Table of crystals that contain aluminium with their computed band gap, density and effective hole mass

For 17 crystals that contain aluminium we calculated the band gap, density and effective hole mass with PBE in VASP, and the table collects the results.

```
crystal	structure	band gap (eV)	density (g/cm³)	hole mass (mₑ)
LuAlSe3	C2/m	1.25	5.938	0.37
Y4AlInN6	Pmmm	1.00	5.926	0.42
LaY2Al3O9	P-3m1	3.03	5.694	0.82
Al2GaInN4	P-4m2	1.62	5.040	0.46
Zn6Al3GaO12	Pm	1.44	5.008	1.18
Al2GaInSb4	I-42m	0.37	4.770	0.06
Sc3Al4GaN8	R-3m	1.33	4.501	0.44
AlGa2SbP2	I-4m2	0.44	4.106	0.15
Sc2Al3InN6	P1	2.71	4.041	1.13
AlGaIn2P4	Pmm2	1.15	3.980	0.20
Al3In3As2P4	Cm	1.18	3.960	0.20
AlGa6InP8	Pm	1.30	3.900	0.22
Al2GaAs2P	I-4m2	1.30	3.719	0.21
Al7Sb4P3	Imm2	0.73	3.526	0.25
AlGaBP3	Pm	0.89	3.163	0.28
Al5GaP6	P3m1	1.56	2.590	0.33
ScAlCl6	R-3	3.00	2.542	0.88
```

If you scan the effective hole mass column, the top value belongs to Zn6Al3GaO12 with 1.18 mₑ and the bottom value to Al2GaInSb4 with 0.06 mₑ. The band gap and the effective hole mass mostly go up together here. Where the band gap is larger, the effective hole mass is usually larger too. AlGa6InP8 and Y4AlInN6 go against the trend. AlGa6InP8 has the larger band gap of the two (1.30 eV versus 1.00 eV), but its effective hole mass of 0.22 mₑ is smaller than the 0.42 mₑ we get for Y4AlInN6. A quick split helps here: the 3 crystals that contain scandium come to 0.82 mₑ in mean effective hole mass, the others to 0.37 mₑ.

Keep in mind that PBE usually gives band gaps smaller than measured. PBE usually gives volumes slightly larger than measured, and so densities slightly too low.